## Change in volume per atom, distance to the site's neighbours and substitution energy for a set of point defects in crystals that contain sulfur

We calculated the change in volume per atom, distance to the site's neighbours and substitution energy of 8 point defects in crystals that contain sulfur with MACE-MPA-0 in MACE, and the table summarizes the results.

| crystal | crystal structure | defect | change in volume (%) | mean distance to neighbours (Å) | substitution energy (eV) |
|---|---|---|---|---|---|
| Be3Cd2TeS4 | R3m | As-doped, cell of 30 atoms | 2.3 | 2.24 | 2.153 |
| Zn2CdHgS4 | P3m1 | Al-doped, cell of 32 atoms | 0.3 | 2.33 | -0.398 |
| Zn2Cd2HgS5 | R3m | Ga-doped, cell of 40 atoms | 0.6 | 2.38 | 0.551 |
| Cu3BiS3 | P2_12_12_1 | Se-doped, cell of 28 atoms | 0.6 | 2.53 | 0.113 |
| Mg2ZnCd2S5 | Imm2 | As-doped, cell of 30 atoms | 1.7 | 2.58 | 2.140 |
| ZnAg2SiS4 | Pc | Hg-doped, cell of 32 atoms | 1.9 | 2.58 | 1.347 |
| Co3Sn2S2 | R-3m | Al-doped, cell of 28 atoms | -1.0 | 2.64 | -0.128 |
| AlGaTeS2 | Imm2 | I-doped, cell of 30 atoms | 0.6 | 2.75 | 0.448 |

Crystals with a larger change in volume per atom mostly have a higher substitution energy as well, though this is a tendency and not a strict rule. Compare Al-doped Zn2CdHgS4 with Al-doped Co3Sn2S2. Although Al-doped Zn2CdHgS4 has the larger change in volume per atom (0.3 % versus -1.0 %), its substitution energy of -0.398 eV is lower than the -0.128 eV of Al-doped Co3Sn2S2. Of all the crystals listed, As-doped Be3Cd2TeS4 has the highest substitution energy, at 2.153 eV. The lowest value belongs to Al-doped Zn2CdHgS4, at -0.398 eV.

All defects considered here are neutral. Their energies refer to exchange of atoms with the pure elements.